For this table I ran GPAW 26.7.0 with r2SCAN+D3(BJ) on 10 crystals that contain tellurium and took their formation energy, density of states near the Fermi level and density from the output. The mean atomic mass is not something I calculated. It follows directly from the formula.

```
crystal,mean atomic mass (u),formation energy (eV/atom),DOS within 0.2 eV of the Fermi level (states/eV per atom),density (g/cm³)
NbAlTe2Se2 (P-6m2),88.8,-0.477,1.1,6.157
TiWTe2S2 (P3m1),91.8,-0.778,0.3,6.904
SnTeS (P3m1),92.8,-0.277,0.2,5.656
GaAgTeSe (R3m),96.0,-0.051,0.7,6.297
NbWTe2S2 (Cm),99.3,-0.699,0.6,7.551
TiWTe2Se2 (P-6m2),107.5,-0.579,0.3,7.599
TaReTe2S2 (P3m1),114.4,-0.475,0.7,8.659
TaNbTe2Se2 (P3m1),114.5,-0.705,0.9,7.717
ReWTe2S2 (P-6m2),114.9,-0.238,0.3,8.886
TaPt2Te6 (C2/m),148.5,-0.336,0.4,9.270
```

- I see a general trend: a higher density usually comes with a higher mean atomic mass.
- NbAlTe2Se2 and SnTeS don't fit the trend. Although NbAlTe2Se2 has the higher density (6.157 g/cm³ versus 5.656 g/cm³), its mean atomic mass is lower: 88.8 u against 92.8 u.
- Although the atoms of SnTeS are heavier than those of NbAlTe2Se2, each takes up more room (27.24 Å³ against 23.96 Å³), and that is why SnTeS is the less dense of the two.
- I averaged the density separately: 8.549 g/cm³ for the 3 crystals that contain tantalum, and 7.007 g/cm³ for the rest.
- Of all the crystals here, TaPt2Te6 has the highest density, 9.270 g/cm³, and SnTeS the lowest density, 5.656 g/cm³.